**Calculated ionisation energy and minimum direct gap of films that contain bromine**

Listed below are the calculated ionisation energy and minimum direct gap of 10 films that contain bromine. All values come from HSE06 calculations carried out in Quantum ESPRESSO. All calculations use crystal structures that had previously been relaxed with PBEsol.

\begin{tabular}{lrrrr}
\hline
crystal & crystal structure & film & ionisation energy (eV) & minimum direct gap (eV) \\
\hline
Si4Br(0001) & – & 13 Å, H-capped, Br at the surface & 5.6 & 1.97 \\
CsBr(001) & rock salt & 7.2 Å & 6.4 & 5.31 \\
Sr4H7Br(001) & – & 14 Å, Br at the surface & 6.6 & 4.51 \\
RbBr(001) & rock salt & 17.0 Å & 6.6 & 5.35 \\
Li2BrF(11-20) & – & 8 Å, F at the surface & 7.1 & 5.93 \\
LiAg2BrCl2(11-20) & P3m1 & 5.8 Å & 7.2 & 3.28 \\
Li2IBr(11-20) & – & 8 Å, I at the surface & 7.6 & 5.68 \\
Ba2BrCl3(001) & – & 9 Å, Br at the surface & 7.7 & 6.22 \\
LiBr(10-10) & wurtzite & 3.6 Å & 8.0 & 6.37 \\
Li2BrCl(11-20) & – & 8 Å, Cl at the surface & 8.0 & 6.43 \\
\hline
\end{tabular}

The minimum direct gap ranges from 1.97 eV for Si4Br(0001) to 6.43 eV for Li2BrCl(11-20). In most cases, the crystals with a higher ionisation energy are also those with a larger minimum direct gap. An exception is found in LiAg2BrCl2(11-20) and RbBr(001): although the ionisation energy of LiAg2BrCl2(11-20) is higher (7.2 eV against 6.6 eV), its minimum direct gap is smaller than that of RbBr(001) (3.28 eV against 5.35 eV).